The values in the table are not measured but calculated: density, lattice parameter a and maximum zone-centre phonon frequency without LO shift for 8 crystals with the Heusler structure, obtained with SevenNet-0 in SevenNet.

```
crystal	density (g/cm³)	a (Å)	max. phonon at Γ, no LO shift (cm⁻¹)
NaTl2Bi	8.427	7.9635	73.48
RbTl2Bi	8.241	8.2758	75.03
KTl2Bi	8.004	8.1687	96.55
ZrTiNi2	7.025	6.2360	188.45
MnFe2Ge	8.567	5.7031	209.96
LiSc2Ir	6.837	6.5485	325.47
LiSc2Rh	4.665	6.5766	326.29
LiSc2Ru	4.684	6.5472	341.16
```

If we order the crystals by density, the maximum zone-centre phonon frequency without LO shift mostly falls along the list. A case that runs against it is MnFe2Ge, whose density of 8.567 g/cm³ exceeds the 8.241 g/cm³ of RbTl2Bi, while its maximum zone-centre phonon frequency without LO shift of 209.96 cm⁻¹ is higher than the value for RbTl2Bi, 75.03 cm⁻¹.